## Crystals of space group P4/mmm and their band gap and effective electron mass

The table lists the band gap and effective electron mass of 6 crystals of space group P4/mmm. All values were calculated with optB88-vdW in VASP 6.6.1.

```
crystal	band gap (eV)	electron mass (mₑ)
Cs2SnPbCl6	1.3	0.24
NaLaTi2O6	1.9	0.65
Tl2BrCl	1.9	0.26
HfPbSO2	1.5	0.19
Ba2ZrTiO6	1.8	0.72
NaLaHf2O6	3.5	1.43
```

Crystals with a larger band gap mostly have a larger effective electron mass. Tl2BrCl is an exception. Its band gap is larger than that of Ba2ZrTiO6 (1.9 eV against 1.8 eV). But its effective electron mass is smaller: 0.26 mₑ against 0.72 mₑ. The band gap ranges from 1.3 eV for Cs2SnPbCl6 to 3.5 eV for NaLaHf2O6.